I ran revPBE calculations in SIESTA for 12 crystals with the cubic perovskite structure, and the table gives the resulting band gap and mean nearest-neighbour distance.

```
crystal  band gap (eV)  mean nearest-neighbour distance (Å)
BaZrO3            3.08                                2.302
SrTiO3            1.78                                2.145
BaTiO3            1.69                                2.194
PbTiO3            1.68                                2.165
SiPbO3            0.95                                2.046
BaSnO3            0.00                                2.287
TiPbS3            0.00                                2.609
ScInO3            0.00                                2.213
AlInO3            0.00                                2.026
BaTaO3            0.00                                2.242
MgNiH3            0.00                                1.824
ScGaO3            0.00                                2.220
```

Comparing the mean nearest-neighbour distance with the band gap across the table, no consistent relation emerges. The mean nearest-neighbour distance ranges from 1.824 Å for MgNiH3 to 2.609 Å for TiPbS3.